Below are 7 copper-doped crystals that contain oxygen. Their change in volume per atom and distance to the site's neighbours come from SevenNet-0+D3(BJ) calculations carried out in SevenNet 0.13.0.

```
crystal     crystal structure                                                             defect  change in volume (%)  mean distance to neighbours (Å)
MgZn2O3                 I-4m2                                         Cu-doped, cell of 30 atoms                  -0.1                           1.9951
MgZn3O4                    Cm                                         Cu-doped, cell of 32 atoms                  -0.1                           2.0040
Mg5ZnO6                  Cmmm                                         Cu-doped, cell of 48 atoms                   0.3                           2.1546
MgZn5O6                  P3m1                                         Cu-doped, cell of 36 atoms                  -0.2                           1.9973
MgZnO2                  P-4m2  Cu-doped, +2% biaxial strain in the (001) plane, cell of 32 atoms                  -0.3                           2.0078
CaMgSi2O6                C2/c                                         Cu-doped, cell of 40 atoms                   0.1                           2.0995
MgZn2Cd2O5                R3m                                         Cu-doped, cell of 30 atoms                  -2.6                           1.9913
```

The distance to the site's neighbours and the change in volume per atom tend to rise together: a larger distance to the site's neighbours usually means a larger change in volume per atom. The tendency does not hold for Cu-doped MgZnO2 and Cu-doped MgZn2O3. Although Cu-doped MgZnO2 has the larger distance to the site's neighbours, 2.0078 Å compared with 1.9951 Å, its change in volume per atom of -0.3 % is smaller than the -0.1 % of Cu-doped MgZn2O3. Of all entries, Cu-doped Mg5ZnO6 has the largest change in volume per atom (0.3 %) and Cu-doped MgZn2Cd2O5 has the smallest (-2.6 %). Cu-doped MgZn2O3 and Cu-doped MgZn2Cd2O5 show that a similar distance to the site's neighbours need not mean a similar change in volume per atom. The distances to the site's neighbours are 1.9951 Å and 1.9913 Å, the changes in volume per atom -0.1 % and -2.6 %.